### Formation energy and band gap in crystals of space group P1

Using GPAW and the PBE+D3(BJ) method, we computed the formation energy and band gap for 20 crystals of space group P1, and the table gathers them in one place.

| crystal | formation energy (eV/atom) | band gap (eV) |
|---|---|---|
| TaW2MoS8 | -1.04 | 0.0 |
| SnSeS | -0.46 | 0.7 |
| Ga3InSe4 | -0.49 | 0.7 |
| Zr2Br5Cl3 | -1.76 | 2.8 |
| YTaBr7F | -1.73 | 1.6 |
| ZrHf2TiCl16 | -1.89 | 2.5 |
| Zr2Br7Cl | -1.69 | 2.8 |
| ZrHfBr2Cl6 | -1.88 | 3.2 |
| SeS | -0.02 | 1.1 |
| PtSeS | -0.41 | 0.0 |
| SbAsP2 | 0.08 | 0.0 |
| GaIn3Se4 | -0.48 | 0.8 |
| SbI3Cl7F | -0.78 | 1.2 |
| ZrHfBr7Cl | -1.69 | 2.8 |
| HfTiBrCl7 | -1.78 | 2.2 |
| ZrBr3Cl | -1.73 | 2.7 |
| ZrSn3Se3S5 | -0.69 | 0.4 |
| Se8S | 0.00 | 0.6 |
| Sb3As5O12 | -1.21 | 3.3 |
| Ti2Br3Cl5 | -1.58 | 2.0 |

- As a rule of thumb, the band gap runs against the formation energy here. A crystal whose formation energy is higher mostly has a band gap that is smaller.
- The tendency does not hold everywhere. Compared with TaW2MoS8, SeS has a higher formation energy (-0.02 eV/atom against -1.04 eV/atom) but a larger band gap (1.1 eV against 0.0 eV).
- No crystal here exceeds SbAsP2 in formation energy, which reaches 0.08 eV/atom, and none falls below ZrHf2TiCl16, at -1.89 eV/atom.